Calculated formation energy and band gap of crystals of space group R3m that contain oxygen

Using Quantum ESPRESSO with PBE, we calculated the formation energy and band gap of 15 crystals of space group R3m that contain oxygen. The results are tabulated here.

```
crystal     formation energy (eV/atom)  band gap (eV)
ZrNbPb2O6                        -2.17            0.0
AlAgSeO                          -1.06            0.0
Mg4Zn3O7                         -2.08            2.3
V3MnAg2O8                        -1.65            0.4
ScBiO3                           -2.33            2.9
KNbO3                            -2.54            2.5
Zn3AlGaO6                        -1.83            1.2
CsNbO3                           -2.35            3.3
ZrAlAg2BO6                       -1.92            1.0
Ca2MgZn2O5                       -2.12            1.5
CrInFeO4                         -1.45            0.0
Mg2Zn2SnO5                       -1.74            0.0
MgHg4O5                          -0.61            0.0
SrHfO2F2                         -3.53            4.7
LuCrFeO4                         -2.22            0.0
```

The data show a tendency for formation energy to be lower where band gap is larger. This does not hold for Zn3AlGaO6 and LuCrFeO4: Zn3AlGaO6 has the larger band gap (1.2 eV against 0.0 eV), but its formation energy is higher (-1.83 eV/atom against -2.22 eV/atom). With -0.61 eV/atom, the formation energy of MgHg4O5 is the highest in the set. At the other end, SrHfO2F2 has -3.53 eV/atom.

Band gaps calculated with PBE are usually smaller than measured ones.